The table below lists longitudinal speed of sound, bulk modulus, formation energy and Young's modulus for 6 crystals that contain tellurium, all calculated at the r2SCAN level with VASP.

```
crystal     structure  longitudinal speed of sound (km/s)  bulk modulus (GPa)  formation energy (eV/atom)  Young's modulus (GPa)
Hg3PbTe4        P-43m                               2.361               35.14                       -0.17                    9.4
BeTeO4            I-4                               3.568               23.71                       -1.53                   43.1
Ga2TeSeS           Cc                               3.553               29.71                       -0.66                   51.0
In4GeSb2Te      I-42m                               3.610               43.17                       -0.24                   55.3
Pb4TeSe3        Pm-3m                               3.313               50.41                       -0.61                   72.0
Ge4TeSe3         Cmmm                               4.583               59.69                       -0.09                  112.3
```

At -0.09 eV/atom, the formation energy of Ge4TeSe3 is the highest in the set, while BeTeO4 comes lowest with -1.53 eV/atom. In general, the bulk modulus is higher where the formation energy is higher, with some exceptions. Against this trend, Hg3PbTe4 has a higher formation energy than Pb4TeSe3 (-0.17 eV/atom and -0.61 eV/atom), but its bulk modulus of 35.14 GPa is lower than the 50.41 GPa of Pb4TeSe3.